Listed below are 8 crystals of three elements. For each, the band gap, volume per atom and density were obtained by calculation with PBE in the unnamed code. Volumes calculated with PBE are generally a little larger than measured ones, so that the densities come out slightly low.

```
crystal,structure,band gap (eV),volume per atom (Å³),density (g/cm³)
ZnSnN2,Pna2_1,0.11,13.91,6.33
NaNb2O5,P6/mmm,0.00,18.76,3.19
Mg5ZnO6,P-3m1,3.30,9.71,4.03
Bi2Te2O3,P1,0.91,25.89,6.61
Zn2CdTe3,P3m1,0.71,31.71,5.46
In2SiS5,F-43m,0.00,35.93,2.42
NbAgCl3,P6_3/mmc,0.00,23.11,4.41
TaAl2N3,P6/mmm,0.00,9.90,7.74
```

Averaged over the 3 crystals that contain oxygen, the band gap is 1.40 eV, compared with 0.16 eV for the others. Within this table, the density and the band gap show no clear relation.